Crystals that contain zirconium, calculated shear modulus, Debye temperature, density and elastic constant C33

In the table below, 8 crystals that contain zirconium are listed together with their shear modulus, Debye temperature, density and elastic constant C33, which were calculated with PET-MAD-S 1.6 using UPET 0.3.1.

```
crystal     structure  shear modulus (GPa)  elastic Debye temperature (K)  density (g/cm³)  C33 (GPa)
Zr3CN2         I4/mmm                  150                          658.6             6.96     473.45
ZrHf3Nb4N8      P-6m2                  180                          613.1            10.36     553.15
Zr3HfCN3          R3m                  143                          582.9             8.55     352.71
ZrHfMo2N4       P-6m2                  151                          582.4             9.78     488.85
Zr3Hf2N5         R-3m                  131                          530.5             9.73     341.11
Zr2TaSi3C6       P3m1                   72                          511.6             5.55     410.49
ZrTa4C5          R-3m                  148                          501.7            12.67     371.65
ZrHfB2         P4/mmm                   95                          456.1             8.38     318.37
```

The lowest elastic constant C33 is obtained for ZrHfB2, with 318.37 GPa, and the highest for ZrHf3Nb4N8, with 553.15 GPa. Crystals with a higher shear modulus mostly have a higher elastic constant C33 as well. Zr3HfCN3 and Zr2TaSi3C6 run against this tendency. Although Zr3HfCN3 has the higher shear modulus (143 GPa, compared with 72 GPa for Zr2TaSi3C6), its elastic constant C33 of 352.71 GPa is lower than the 410.49 GPa of Zr2TaSi3C6. For Zr3CN2 and ZrTa4C5, the shear modulus is almost equal (150 GPa and 148 GPa), while the elastic constant C33 is clearly not (473.45 GPa and 371.65 GPa). Taken together, the 5 crystals that contain nitrogen give a mean elastic constant C33 of 441.85 GPa, the remaining ones a mean of 366.84 GPa.